**Crystals that contain lithium: density and elastic constant C44**

For 16 crystals that contain lithium, the density and elastic constant C44 were calculated with PBE in the unnamed code. The results are listed in the table below.

```
crystal     structure  density (g/cm³)  C44 (GPa)
LiCdC12        P6/mmm             2.23       0.08
Li4CdP2          R-3m             2.50       6.19
Li3SI              R3             2.81      15.39
Li3AgBrCl3       I4mm             3.20      11.28
Li2MgSb        P4/mmm             3.37      24.52
LiY6Sc          P-6m2             4.02      11.15
LiNbO3            R-3             4.28      16.02
Li2ZnSeO       P4/mmm             4.50      53.97
LiI3O8            P-4             4.56       9.05
Li2TaVO6          R-3             5.62     108.59
Li2NbBiO6         R-3             5.91      86.53
LiAg        CsCl type             5.94      29.78
LiRh2Si2       P4/mbm             6.55      59.99
LiGe2BiO6      P4/mmm             6.95      99.47
LiBiO3           R-3c             7.07      75.84
LiZnPt2        P4/mmm            13.99      78.22
```

There is a general tendency for the density to be higher where the elastic constant C44 is higher. Compare Li2MgSb (elastic constant C44 24.52 GPa, density 3.37 g/cm³) with LiI3O8 (elastic constant C44 9.05 GPa, density 4.56 g/cm³). The elastic constant C44 is higher for Li2MgSb, but the density is lower, contrary to the tendency. Among the 3 crystals that contain bismuth, the elastic constant C44 averages 87.28 GPa, and among the others it averages 32.63 GPa.